Calculated values for crystals that contain scandium, mean nearest-neighbour distance, effective electron mass and effective hole mass

This memo covers 11 crystals that contain scandium. Their mean nearest-neighbour distance, effective electron mass and effective hole mass come from rev-vdW-DF2 calculations run in CP2K 2026.2 and are given in the table that follows.

| crystal | structure | mean nearest-neighbour distance (Å) | electron mass (mₑ) | hole mass (mₑ) |
|---|---|---|---|---|
| ScAgSe2 | P-3m1 | 2.76 | 0.51 | 0.26 |
| MgSc4ZnSe8 | F-43m | 2.58 | 0.24 | 0.34 |
| MgSc2Se4 | spinel | 2.63 | 0.40 | 0.41 |
| ScInN2 | R-3m | 2.28 | 0.39 | 0.42 |
| ScGe2SbSe5 | P3m1 | 2.76 | 0.58 | 0.46 |
| Sc2Al2GaN5 | C2/m | 2.08 | 0.47 | 0.48 |
| ScCuS2 | P3m1 | 2.35 | 0.74 | 0.49 |
| ScInN2 | R3m | 2.13 | 0.18 | 0.51 |
| ScGaN2 | R-3m | 2.18 | 0.52 | 0.62 |
| ScInN2 | Amm2 | 2.26 | 0.38 | 0.66 |
| ScAgP2S6 | P-31c | 2.18 | 2.63 | 2.10 |

- The table shows an inverse tendency between mean nearest-neighbour distance and effective hole mass. A larger mean nearest-neighbour distance mostly comes with a smaller effective hole mass.
- A counterexample: ScInN2 (Amm2) (mean nearest-neighbour distance 2.26 Å, effective hole mass 0.66 mₑ) and Sc2Al2GaN5 (mean nearest-neighbour distance 2.08 Å, effective hole mass 0.48 mₑ). The mean nearest-neighbour distance of ScInN2 (Amm2) is larger, yet its effective hole mass is larger.
- ScGe2SbSe5 and MgSc4ZnSe8 form a further exception. ScGe2SbSe5 has 2.76 Å for its mean nearest-neighbour distance and MgSc4ZnSe8 has 2.58 Å, so the mean nearest-neighbour distance of ScGe2SbSe5 is larger. Even so, ScGe2SbSe5 has an effective hole mass of 0.46 mₑ, which is larger than the 0.34 mₑ of MgSc4ZnSe8.

The calculations cover structures regardless of whether they can be made. Some of these crystals exist only on paper.